Table of density, mean nearest-neighbour distance and formation energy for crystals of space group P-3m1

This table lists the density, mean nearest-neighbour distance and formation energy of 11 crystals of space group P-3m1, which I calculated with PBE in Quantum ESPRESSO 7.5. Note on the mean atomic mass: it is derived from the formula, not from the calculations.

<table>
<tr><th>crystal</th><th>density (g/cm³)</th><th>mean atomic mass (u)</th><th>mean nearest-neighbour distance (Å)</th><th>formation energy (eV/atom)</th></tr>
<tr><td>K3Cr2AgO8</td><td>3.2</td><td>33</td><td>1.94</td><td>-1.80</td></tr>
<tr><td>Rb2LiFeF6</td><td>3.5</td><td>35</td><td>2.19</td><td>-2.63</td></tr>
<tr><td>Ti2CrCN2</td><td>5.5</td><td>31</td><td>2.11</td><td>-1.04</td></tr>
<tr><td>Ga3InCu4O8</td><td>6.1</td><td>44</td><td>1.91</td><td>-1.22</td></tr>
<tr><td>Hf2InS3</td><td>7.1</td><td>95</td><td>2.72</td><td>-1.17</td></tr>
<tr><td>In3Ag2</td><td>7.7</td><td>112</td><td>2.92</td><td>0.01</td></tr>
<tr><td>NbRu2N3</td><td>9.3</td><td>56</td><td>2.13</td><td>0.08</td></tr>
<tr><td>AuPdSn2</td><td>10.2</td><td>135</td><td>2.80</td><td>-0.35</td></tr>
<tr><td>Ru5Mo</td><td>11.8</td><td>100</td><td>2.67</td><td>0.03</td></tr>
<tr><td>TaMoN2</td><td>12.1</td><td>76</td><td>2.21</td><td>-0.68</td></tr>
<tr><td>TiTa5C6</td><td>12.8</td><td>85</td><td>2.22</td><td>-0.72</td></tr>
</table>

Most crystals with a larger mean nearest-neighbour distance also come out with a higher mean atomic mass. Against this tendency, the mean atomic mass of Ti2CrCN2 (31 u) is lower than that of Ga3InCu4O8 (44 u), although Ti2CrCN2 has a larger mean nearest-neighbour distance (2.11 Å against 1.91 Å). Rb2LiFeF6 and TiTa5C6 have nearly the same mean nearest-neighbour distance (2.19 Å and 2.22 Å), but clearly different mean atomic mass: 35 u against 85 u. In this table In3Ag2 reaches the largest mean nearest-neighbour distance, 2.92 Å, while Ga3InCu4O8 has the smallest mean nearest-neighbour distance, 1.91 Å.

Calculations of this kind do not show whether all of these crystals can be made, and some of them exist only on paper.